I computed the volume per atom, basal-plane Drude plasma energy, Poisson's ratio and basal-plane product of resistivity and mean free path of 9 crystals that contain ruthenium at the r2SCAN level with the unnamed code, and the table below summarizes the values.

```json
[
  {"crystal": "TiTa3Ru2", "structure": "P4/mmm", "volume per atom (Å³)": 16.162, "basal-plane Drude plasma energy (eV)": 3.98, "Poisson's ratio": 0.346, "basal-plane product of resistivity and mean free path (×10⁻¹⁶ Ω m²)": 14.7},
  {"crystal": "AlCuRu2", "structure": "I-4m2", "volume per atom (Å³)": 13.132, "basal-plane Drude plasma energy (eV)": 4.23, "Poisson's ratio": 0.363, "basal-plane product of resistivity and mean free path (×10⁻¹⁶ Ω m²)": 8.7},
  {"crystal": "Ti2TaRu3", "structure": "P4/mmm", "volume per atom (Å³)": 14.829, "basal-plane Drude plasma energy (eV)": 4.34, "Poisson's ratio": 0.303, "basal-plane product of resistivity and mean free path (×10⁻¹⁶ Ω m²)": 14.2},
  {"crystal": "TaRuGe", "structure": "P4/nmm", "volume per atom (Å³)": 15.905, "basal-plane Drude plasma energy (eV)": 4.43, "Poisson's ratio": 0.335, "basal-plane product of resistivity and mean free path (×10⁻¹⁶ Ω m²)": 11.4},
  {"crystal": "Nb2RuMo", "structure": "P4/mmm", "volume per atom (Å³)": 16.228, "basal-plane Drude plasma energy (eV)": 4.52, "Poisson's ratio": 0.318, "basal-plane product of resistivity and mean free path (×10⁻¹⁶ Ω m²)": 15.1},
  {"crystal": "AlCuIrRu", "structure": "P4mm", "volume per atom (Å³)": 13.090, "basal-plane Drude plasma energy (eV)": 4.80, "Poisson's ratio": 0.305, "basal-plane product of resistivity and mean free path (×10⁻¹⁶ Ω m²)": 7.8},
  {"crystal": "Nb2CuRu", "structure": "P4/mmm", "volume per atom (Å³)": 15.447, "basal-plane Drude plasma energy (eV)": 5.37, "Poisson's ratio": 0.391, "basal-plane product of resistivity and mean free path (×10⁻¹⁶ Ω m²)": 8.7},
  {"crystal": "Ti2RuMo", "structure": "P4/mmm", "volume per atom (Å³)": 15.040, "basal-plane Drude plasma energy (eV)": 6.84, "Poisson's ratio": 0.327, "basal-plane product of resistivity and mean free path (×10⁻¹⁶ Ω m²)": 6.3},
  {"crystal": "CuPtIrRu", "structure": "P3m1", "volume per atom (Å³)": 13.859, "basal-plane Drude plasma energy (eV)": 7.05, "Poisson's ratio": 0.330, "basal-plane product of resistivity and mean free path (×10⁻¹⁶ Ω m²)": 5.3}
]
```

Crystals with a larger volume per atom tend to have a larger basal-plane product of resistivity and mean free path as well, although the trend is not without exceptions. The tendency does not hold for Ti2RuMo and AlCuRu2. The volume per atom of Ti2RuMo is larger (15.040 Å³, against 13.132 Å³ for AlCuRu2). Its basal-plane product of resistivity and mean free path is smaller (6.3 ×10⁻¹⁶ Ω m², against 8.7 ×10⁻¹⁶ Ω m²). A similar departure occurs for Nb2CuRu relative to Ti2TaRu3: the volume per atom is larger for Nb2CuRu (15.447 Å³ versus 14.829 Å³), but the basal-plane product of resistivity and mean free path is smaller for Nb2CuRu (8.7 ×10⁻¹⁶ Ω m² versus 14.2 ×10⁻¹⁶ Ω m²). Averaged over the 4 crystals that contain copper, the volume per atom is 13.882 Å³. For the remaining crystals, the mean is 15.633 Å³. Nb2RuMo has the largest volume per atom in the table, at 16.228 Å³, while the smallest volume per atom, 13.090 Å³, belongs to AlCuIrRu.